Density of states near the Fermi level and net spin moment per atom of single layers

The table below lists the density of states near the Fermi level and net spin moment per atom of 11 single layers, which I calculated with rSCAN in GPAW. All structures used here had already been relaxed with PBEsol.

```
crystal  DOS within 0.2 eV of the Fermi level (states/eV per atom)  net moment per atom (μB)
MnFePBr                                                      0.657                       1.1
FeBr2                                                        0.719                       1.3
Fe2AsI                                                       0.517                       1.4
CrPbTe3                                                      0.305                       0.6
FeRhO4                                                       0.400                       0.5
FeCoO4                                                       0.292                       0.5
MnPTe3                                                       0.776                       0.5
MnPSe3                                                       0.124                       1.0
VClO                                                         0.352                       0.7
CdFePBr                                                      0.171                       0.8
Ni2AsI                                                       0.750                       0.4
```

Comparing density of states near the Fermi level with net spin moment per atom across these crystals gives no recognisable trend. Averaged over the 3 crystals that contain bromine, the net spin moment per atom is 1.1 μB, against 0.7 μB for the rest.